# Crystals that contain platinum: density and volume per atom

Here are calculated density and volume per atom for 10 crystals that contain platinum. The calculations were done with PBE+D3(BJ) in VASP. The mean atomic mass is not a calculated result. It follows from the formula.

| crystal | structure | density (g/cm³) | volume per atom (Å³) | mean atomic mass (u) |
|---|---|---|---|---|
| PtSnS4 | P3m1 | 6.0 | 20.495 | 73.67 |
| PtWS4 | C2/m | 7.7 | 18.238 | 84.53 |
| TaPt3Se2S6 | P2/m | 8.2 | 18.921 | 93.04 |
| Zr2Pt2Se7S | P3m1 | 7.3 | 22.012 | 96.46 |
| HfPt3Se5S3 | Pm | 8.5 | 20.536 | 104.56 |
| Pt3SnSe7S | P3m1 | 8.5 | 20.866 | 107.40 |
| PtMoTe2Se2 | P3m1 | 8.8 | 22.252 | 117.36 |
| Pt4TeSe6S | Pm | 9.8 | 20.034 | 117.82 |
| TiPt3Te4Se4 | P3m1 | 9.0 | 22.345 | 121.62 |
| HfPtTe4 | C2/m | 8.9 | 27.357 | 147.33 |

Crystals with a higher density mostly have a higher mean atomic mass as well, though not in every case. One exception is Pt4TeSe6S: its density is higher than that of HfPtTe4 (9.8 g/cm³ against 8.9 g/cm³), yet its mean atomic mass is lower (117.82 u against 147.33 u). HfPtTe4 is less dense than Pt4TeSe6S even though its atoms are heavier. The reason is that they take up more room, with a volume per atom of 27.357 Å³ against 20.034 Å³. Density is mean atomic mass over volume per atom, so the larger volume outweighs the extra mass. PtMoTe2Se2 and HfPtTe4 are close in density, at 8.8 g/cm³ and 8.9 g/cm³, yet their mean atomic masses are 117.36 u and 147.33 u. Mean density: 9.1 g/cm³ for the 4 crystals that contain tellurium, 7.7 g/cm³ for all others.